Elastic constant C13, elastic constant C33, basal-plane thermal expansion coefficient at 300 K and heat capacity at 300 K of crystals of space group R-3m

Here are 8 crystals of space group R-3m, each with its elastic constant C13, elastic constant C33, basal-plane thermal expansion coefficient at 300 K and heat capacity at 300 K. The numbers come from calculations with PBEsol, run in VASP 6.6.1.

<table>
<tr><th>crystal</th><th>C13 (GPa)</th><th>C33 (GPa)</th><th>basal-plane thermal expansion coefficient at 300 K (×10⁻⁶/K)</th><th>isobaric heat capacity at 300 K (J/(K·mol of atoms))</th></tr>
<tr><td>NaLaO2</td><td>31.6</td><td>76.70</td><td>11</td><td>22.82</td></tr>
<tr><td>AlCuO2</td><td>94.5</td><td>581.11</td><td>9</td><td>17.84</td></tr>
<tr><td>K3Cu3P2</td><td>22.2</td><td>59.29</td><td>39</td><td>24.35</td></tr>
<tr><td>As</td><td>31.2</td><td>57.56</td><td>6</td><td>24.01</td></tr>
<tr><td>CuInS2</td><td>52.6</td><td>222.49</td><td>4</td><td>22.78</td></tr>
<tr><td>RbBiS2</td><td>27.7</td><td>69.28</td><td>19</td><td>24.61</td></tr>
<tr><td>RbLaO2</td><td>33.8</td><td>102.77</td><td>10</td><td>23.08</td></tr>
<tr><td>KLaO2</td><td>32.6</td><td>94.86</td><td>9</td><td>22.89</td></tr>
</table>

The elastic constant C13 and the heat capacity at 300 K mostly pull in opposite directions. A higher elastic constant C13 usually comes with a lower heat capacity at 300 K. RbLaO2 and NaLaO2 go against this tendency. RbLaO2 has the higher elastic constant C13, 33.8 GPa against 31.6 GPa. Yet its heat capacity at 300 K is higher, 23.08 J/(K·mol of atoms) against 22.82 J/(K·mol of atoms). Moving one element down its group yields the series NaLaO2 22.82 J/(K·mol of atoms), KLaO2 22.89 J/(K·mol of atoms), RbLaO2 23.08 J/(K·mol of atoms). The heat capacity at 300 K goes up every time. The 4 crystals that contain oxygen have a mean heat capacity at 300 K of 21.66 J/(K·mol of atoms). The others average 23.94 J/(K·mol of atoms).